## Table of band gap, effective electron mass and effective hole mass: crystals that contain aluminium

Logged here are 9 crystals that contain aluminium with their band gap, effective electron mass and effective hole mass, computed at the LDA level using CP2K. Before these calculations, all structures were relaxed with r2SCAN. The column of mean atomic mass comes from the chemical formula, not from the calculations.

| crystal | structure | mean atomic mass (u) | band gap (eV) | electron mass (mₑ) | hole mass (mₑ) |
|---|---|---|---|---|---|
| Al2BN3 | P3m1 | 18 | 4.4 | 0.678 | 0.83 |
| Mg4ScAlO7 | P6_3/mmc | 22 | 3.3 | 0.422 | 1.28 |
| Sc3Zn2AlO8 | R-3m | 30 | 3.1 | 0.375 | 0.97 |
| Al5InP6 | P3m1 | 36 | 1.3 | 0.386 | 0.37 |
| Al4GaInAs6 | C222 | 62 | 1.1 | 0.073 | 0.17 |
| Al2BP3 | P3m1 | 26 | 0.9 | 0.362 | 0.40 |
| Al6Sb5P | Pmm2 | 67 | 0.6 | 0.191 | 0.28 |
| AlIn2N3 | P3m1 | 50 | 0.4 | 0.080 | 0.24 |
| Sc5Al3N8 | R-3m | 26 | 0.3 | 0.314 | 0.44 |

Of the crystals listed, Mg4ScAlO7 has the largest effective hole mass, at 1.28 mₑ, whilst Al4GaInAs6 has the smallest, at 0.17 mₑ. Taken across the table, the crystals with the larger effective electron mass mostly show the larger effective hole mass too. Al5InP6 goes against this: its effective electron mass is larger than that of Sc5Al3N8 (0.386 mₑ against 0.314 mₑ), yet its effective hole mass is smaller (0.37 mₑ against 0.44 mₑ). Averaged over the 3 crystals that contain scandium, the effective hole mass is 0.90 mₑ. For the remainder the average is 0.38 mₑ.